# Reading a table of crystals of space group C2/m: formation energy and volume per atom

The formation energy and volume per atom of 20 crystals of space group C2/m appear in the table that follows. They come from calculations with PET-MAD-S 1.6+D3(BJ), carried out in UPET. The mean atomic mass column is obtained from the formula alone, not from the computed results.

| crystal | formation energy (eV/atom) | volume per atom (Å³) | mean atomic mass (u) |
|---|---|---|---|
| Bi4Te2Se3S | -0.42 | 30.179 | 136.0 |
| BiSbTe2Se | -0.29 | 31.917 | 133.0 |
| Bi2TeSeS | -0.43 | 29.631 | 131.3 |
| Sb4Te5Se | -0.18 | 31.946 | 120.4 |
| Ga3Te2Se | -0.50 | 28.976 | 90.6 |
| PtSnSe2S2 | -0.48 | 22.936 | 89.3 |
| CdHgCl4 | -1.12 | 25.237 | 75.8 |
| PtSnS4 | -0.57 | 20.832 | 73.7 |
| WMoS4 | -1.04 | 17.870 | 68.0 |
| ZrSn3Se2S6 | -0.84 | 23.746 | 66.5 |
| ZrHfS4 | -1.90 | 22.564 | 66.3 |
| Ga2SeS | -0.76 | 22.969 | 62.6 |
| Li2LaBiS4 | -1.57 | 21.727 | 61.3 |
| Sr2NbInN4 | -0.90 | 13.947 | 54.9 |
| Y2ScInN4 | -1.61 | 13.147 | 49.2 |
| MgZnCl4 | -1.81 | 21.543 | 38.6 |
| Ti3Br2Cl4F6 | -2.66 | 23.212 | 37.3 |
| ScGaN2 | -1.26 | 10.306 | 35.7 |
| Sc4GaN5 | -1.88 | 10.813 | 32.0 |
| Sc5AlN6 | -2.14 | 10.657 | 28.0 |

At one end of the range of formation energies stands Sb4Te5Se, with -0.18 eV/atom. At the other end is Ti3Br2Cl4F6, with -2.66 eV/atom. Crystals with a higher mean atomic mass tend, on the whole, to have a higher formation energy as well. This does not hold for every pair. Although the mean atomic mass of ZrHfS4 (66.3 u) is higher than that of ScGaN2 (35.7 u), the formation energy of ZrHfS4 is lower: -1.90 eV/atom against -1.26 eV/atom. Comparing CdHgCl4 with Ga2SeS gives another exception. Although CdHgCl4 has the higher mean atomic mass, at 75.8 u against 62.6 u, its formation energy of -1.12 eV/atom is lower than the -0.76 eV/atom found for Ga2SeS. A near match in mean atomic mass between ZrSn3Se2S6 and ZrHfS4 (66.5 u against 66.3 u) does not carry over to the formation energy, which is -0.84 eV/atom for ZrSn3Se2S6 and -1.90 eV/atom for ZrHfS4.